## Crystals of space group P31m and their calculated lattice parameter a, formation energy and density

For 10 crystals of space group P31m, I computed the lattice parameter a, formation energy and density with CP2K at the PBEsol level, and the results are collected in the following table.

```
crystal          a (Å)  formation energy (eV/atom)  density (g/cm³)
Sc5AlN6         6.2874                      −1.841              3.7
Sr3Al6In2CdSb3  7.8084                      −0.180              4.5
Sr3Al6InCd2Sb3  7.7263                      −0.155              4.5
Ge18SnC5        6.5026                       0.503              5.4
Zn3Hg3TeSe3S2   7.1869                      −0.382              6.6
Cr3Ag2TeSe5S    5.5524                      −0.302              6.8
HfSn5C6         6.2540                       0.710              7.1
TaVCN           4.9953                      −0.814             10.9
TaNbCN          5.1534                      −0.888             11.4
TaWCN           5.0402                      −0.781             15.5
```

- Sr3Al6In2CdSb3 has the largest lattice parameter a in the table, at 7.8084 Å, while TaVCN has the smallest, at 4.9953 Å.
- The table shows a general trend of smaller lattice parameters a in crystals with higher densities.
- The tendency does not hold for Zn3Hg3TeSe3S2 and Sc5AlN6. The density is 6.6 g/cm³ for Zn3Hg3TeSe3S2 and 3.7 g/cm³ for Sc5AlN6, so it is higher for Zn3Hg3TeSe3S2, whereas the lattice parameter a of Zn3Hg3TeSe3S2 (7.1869 Å) is larger than that of Sc5AlN6 (6.2874 Å).
- The mean lattice parameter a is 5.0630 Å for the 3 crystals that contain tantalum and 6.7597 Å for the others.